## On the density, volume per atom and band gap of crystals of 5 elements

The following table gathers calculated density, volume per atom and band gap for 15 crystals of 5 elements. The calculations were performed in VASP 6.6.1 at the r2SCAN+rVV10 level. The column giving the mean atomic mass is derived from the formula, not from the calculations. The calculations leave open whether every crystal considered here can be produced, and certain of them are known only as hypothetical structures.

```
crystal               density (g/cm³)  volume per atom (Å³)  mean atomic mass (u)  band gap (eV)
Bi4AsTe2Se2Br (Cm)               7.32                  31.9                140.39           0.40
Bi3SbTe3SeS2 (Cm)                6.92                  30.6                127.46           0.43
ScGe2BiTe4Se (Cm)                6.10                  29.9                109.84           0.73
CsKAgSbCl6 (F-43m)               3.47                  29.4                 61.43           1.51
Bi3SbTeSe3S2 (Cm)                6.83                  28.6                117.73           0.51
ZrWMo2Te6Se2 (Pm)                7.48                  25.7                115.88           0.00
NbMoSn2Se3S5 (Cm)                4.92                  23.2                 68.62           0.00
Mg2ZnCdSeS3 (Cm)                 3.62                  23.1                 50.19           2.58
InCu2Pd2SnBi2 (P3m1)            10.09                  20.4                123.93           0.00
WMoTeSeS2 (P3m1)                 7.47                  20.4                 91.75           0.74
NbReWMoS8 (Pmm2)                 6.24                  18.1                 67.95           0.00
Ba2ScGaO4F2 (I4/mmm)             6.03                  13.5                 49.13           4.07
CuH4C5SN3 (P2_1)                 2.15                  11.1                 14.41           1.47
HfTiNb2C2N2 (P3m1)               8.85                  10.9                 58.03           0.00
ZrHfTi2Nb2N6 (P3m1)              8.19                  10.7                 52.94           0.00
```

Averaged over the 4 crystals that contain niobium, the band gap is 0.00 eV, compared with 1.13 eV for the others. Taken as a whole, the table shows the density decreasing as the band gap increases, albeit not in every case. The tendency does not hold for WMoTeSeS2 and NbMoSn2Se3S5. Although the band gap of WMoTeSeS2 is larger (0.74 eV as against 0.00 eV), its density of 7.47 g/cm³ is higher than the 4.92 g/cm³ of NbMoSn2Se3S5.